### Work function and density of states near the Fermi level of films that contain nitrogen

Below are the work function and density of states near the Fermi level of 12 films that contain nitrogen. They were calculated with LDA. The program was CP2K. The geometries come from an earlier relaxation with PBE, a separate method.

<table>
<tr><th>crystal</th><th>crystal structure</th><th>film</th><th>work function (eV)</th><th>DOS within 0.2 eV of the Fermi level (states/eV per atom)</th></tr>
<tr><td>Zr3N2(0001)</td><td>R-3c</td><td>5.2 Å</td><td>4.8</td><td>1.08</td></tr>
<tr><td>TiMo3CN(100)</td><td>Imm2</td><td>6.4 Å</td><td>4.4</td><td>0.91</td></tr>
<tr><td>ZrTiN(010)</td><td>Cmmm</td><td>11.5 Å</td><td>3.6</td><td>0.90</td></tr>
<tr><td>TiMoN(100)</td><td>I-4m2</td><td>4.2 Å</td><td>4.1</td><td>0.73</td></tr>
<tr><td>MoN(101)</td><td>I4/mmm</td><td>11.0 Å</td><td>4.8</td><td>0.65</td></tr>
<tr><td>Ti2AlN(11-20)</td><td>P6_3/mmc</td><td>4.5 Å</td><td>3.8</td><td>0.63</td></tr>
<tr><td>Ti2PN(11-20)</td><td>R-3m</td><td>6.4 Å</td><td>4.3</td><td>0.60</td></tr>
<tr><td>TiMoHN(11-20)</td><td>R3m</td><td>4.4 Å</td><td>3.7</td><td>0.60</td></tr>
<tr><td>ZrTi5N6(010)</td><td>C2/m</td><td>13.7 Å</td><td>3.6</td><td>0.43</td></tr>
<tr><td>Ti3CN2(10-10)</td><td>P-3m1</td><td>10.5 Å</td><td>4.1</td><td>0.41</td></tr>
<tr><td>ZrN(10-10)</td><td>NiAs type</td><td>8.3 Å</td><td>3.6</td><td>0.39</td></tr>
<tr><td>B4AsPN2(11-20)</td><td>P3m1</td><td>4.4 Å</td><td>5.4</td><td>0.11</td></tr>
</table>

No clear link between the work function and the density of states near the Fermi level appears in this table. No crystal in the table has a density of states near the Fermi level above that of Zr3N2(0001), which is 1.08 states/eV per atom. None has a density of states near the Fermi level below that of B4AsPN2(11-20), which is 0.11 states/eV per atom.